Calculated shear modulus, density and minimum optical phonon frequency for crystals that contain strontium

The table lists shear modulus, density and minimum optical phonon frequency for 10 crystals that contain strontium, calculated with MACE-MPA-0+D3(BJ) in MACE 0.3.16. Unlike the other columns, the mean atomic mass comes from the formula and was not calculated.

| crystal | structure | shear modulus (GPa) | density (g/cm³) | mean atomic mass (u) | min. optical phonon at Γ (cm⁻¹) |
|---|---|---|---|---|---|
| Sr2ZrTiO6 | Amm2 | 60.17 | 5.129 | 41.03 | 68.58 |
| Sr2InSbO6 | P4/mmm | 66.75 | 6.055 | 50.78 | 39.58 |
| Sr2HfSnO6 | P4/m | 92.89 | 6.962 | 56.84 | 59.87 |
| Sr2ZrHfO6 | C2/m | 83.49 | 6.447 | 54.09 | 76.15 |
| BaSrHf2O6 | Fm-3m | 102.24 | 7.866 | 67.79 | −126.57 |
| SrCa2Te3 | P-3m1 | 25.90 | 4.652 | 91.76 | 69.14 |
| SrCa3O4 | C2/m | 75.08 | 3.873 | 33.98 | 139.63 |
| BaSrHfTiO6 | Pmmm | 102.30 | 6.804 | 54.73 | −251.03 |
| BaSrZr2O6 | Fm-3m | 90.05 | 5.625 | 50.34 | −147.63 |
| SrCaTi2O6 | Fm-3m | 109.88 | 4.502 | 31.94 | −170.14 |

- There is a tendency for the minimum optical phonon frequency to be lower in crystals whose shear modulus is higher.
- An exception appears with Sr2ZrHfO6 (shear modulus 83.49 GPa, minimum optical phonon frequency 76.15 cm⁻¹) and Sr2ZrTiO6 (shear modulus 60.17 GPa, minimum optical phonon frequency 68.58 cm⁻¹): the crystal with the higher shear modulus, Sr2ZrHfO6, has the higher minimum optical phonon frequency.
- Another case that does not fit is SrCa3O4 compared with SrCa2Te3. With 75.08 GPa, SrCa3O4 has a higher shear modulus than SrCa2Te3 with 25.90 GPa, and still the minimum optical phonon frequency of SrCa3O4 (139.63 cm⁻¹) is higher than that of SrCa2Te3 (69.14 cm⁻¹).
- Averaged over the 3 crystals that contain barium, the minimum optical phonon frequency is −175.08 cm⁻¹, against 40.40 cm⁻¹ for the rest.

In the table above, a negative phonon frequency stands for an imaginary one, which means the structure is not stable in this form.